Survey of minimum direct gap and electron affinity across films with (11-20) faces

This section reports calculated minimum direct gap and electron affinity for 9 films with (11-20) faces. All values come from PBE calculations carried out in SIESTA 5.4.2.

```
crystal,crystal structure,film,minimum direct gap (eV),electron affinity (eV)
YScO3(11-20),P3m1,3.5 Å,3.621,1.5
In2SbP(11-20),R3m,4.4 Å,1.731,3.5
LaLu2ScO6(11-20),–,"8 Å, Sc at the surface",2.881,1.9
CuAuI2(11-20),P3m1,4.4 Å,1.940,2.9
Al2Ga2InAs5(11-20),R3m,6.2 Å,0.557,4.6
CdS(11-20),wurtzite,8.2 Å,2.014,4.0
AlGaAsN(11-20),P3m1,3.6 Å,2.227,3.1
CaGa2GeTe(11-20),P6_3mc,8.5 Å,0.319,3.5
Mg2SeS(11-20),P3m1,4.1 Å,3.692,2.8
```

The electron affinity ranges from 1.5 eV for YScO3(11-20) up to 4.6 eV for Al2Ga2InAs5(11-20). On balance, a larger minimum direct gap goes with a smaller electron affinity in this set. One departure from the trend involves CdS(11-20) and In2SbP(11-20). The minimum direct gap is 2.014 eV for CdS(11-20) and 1.731 eV for In2SbP(11-20), whereas the electron affinity is 4.0 eV and 3.5 eV respectively, so the electron affinity of CdS(11-20) is larger despite its larger minimum direct gap. A mean electron affinity of 3.7 eV is found for the 3 crystals that contain gallium, and one of 2.8 eV for those that do not.